For 12 crystals of three elements, the table gives the density, minimum optical phonon frequency and maximum zone-centre phonon frequency without LO shift as calculated with PBE+D3(BJ) in the unnamed plane-wave code. The mean atomic mass comes from the formula, not from the calculations.

```
crystal   structure  mean atomic mass (u)  density (g/cm³)  min. optical phonon at Γ (cm⁻¹)  max. phonon at Γ, no LO shift (cm⁻¹)
Pt3Se4S2       C2/m                107.25            9.340                             98.1                                   309
WSeS             Pm                 98.29            8.756                             27.1                                   419
Au2ICl         Amm2                139.07            8.648                             54.5                                   231
AgBiO2         R-3m                 87.21            7.843                             43.6                                   539
BiSbSe3        C2/m                113.53            6.916                             43.4                                   193
TiSnTe4        P2/m                112.83            6.535                             45.3                                   246
WMoS4         P-3m1                 68.01            6.500                             22.1                                   468
ZnSnO2       P2_1/m                 54.02            5.959                             64.6                                   567
Mo4Se3S5       P3m1                 65.08            5.948                             21.5                                   460
In2SeS         P3m1                 85.17            5.064                             20.9                                   272
TaPBr8         P2/m                 85.12            4.892                            -85.3                                   257
CuAsBr4        C2/m                 76.35            4.876                            -41.0                                   222
```

As a tendency, crystals whose minimum optical phonon frequency is higher also have a higher density. A counterexample is ZnSnO2, whose minimum optical phonon frequency of 64.6 cm⁻¹ is higher than the 27.1 cm⁻¹ of WSeS, while its density, 5.959 g/cm³, is lower than the 8.756 g/cm³ found for WSeS. No crystal in the table exceeds the minimum optical phonon frequency of Pt3Se4S2 (98.1 cm⁻¹), and none falls below that of TaPBr8 (-85.3 cm⁻¹). In the table below, negative frequencies denote imaginary modes, which show that the structure is not stable in this form.